### Values of Young's modulus, bulk modulus and elastic constant C33 across crystals of space group R3m that contain arsenic

Below are calculated Young's modulus, bulk modulus and elastic constant C33 for 14 crystals of space group R3m that contain arsenic. The method throughout is PET-OMAD-S, and the code is UPET 0.3.1.

```
crystal       Young's modulus (GPa)  bulk modulus (GPa)  C33 (GPa)
ZnCdAsCl                      32.56                29.3         28
In5Sb4As                      53.48                43.1         80
AlIn4Sb3As2                   57.53                46.3         87
Al4In3Sb4As3                  64.52                51.1         99
In8As4PN3                     65.55                69.3        131
Ga4In3Sb2As5                  66.91                51.7        105
GaIn4SbAs4                    67.10                52.6        100
In5As2P2N                     72.69                65.1        127
Ca4In4SbAs3                   73.42                43.5         80
Ga4In3As7                     75.93                57.7        115
Al5As2P2N                     82.85                85.0        175
ZnAl4As4S                     90.15                67.6        131
Ga5As2P2N                    103.54                80.2        168
Al4Ga3As2P5                  106.40                77.0        151
```

If you sort by bulk modulus, you will see the elastic constant C33 climb along with it for most of the crystals, though not for every one. Take GaIn4SbAs4 (bulk modulus 52.6 GPa, elastic constant C33 100 GPa) and Ga4In3Sb2As5 (bulk modulus 51.7 GPa, elastic constant C33 105 GPa). The first has the higher bulk modulus, but its elastic constant C33 is lower, which goes against the trend.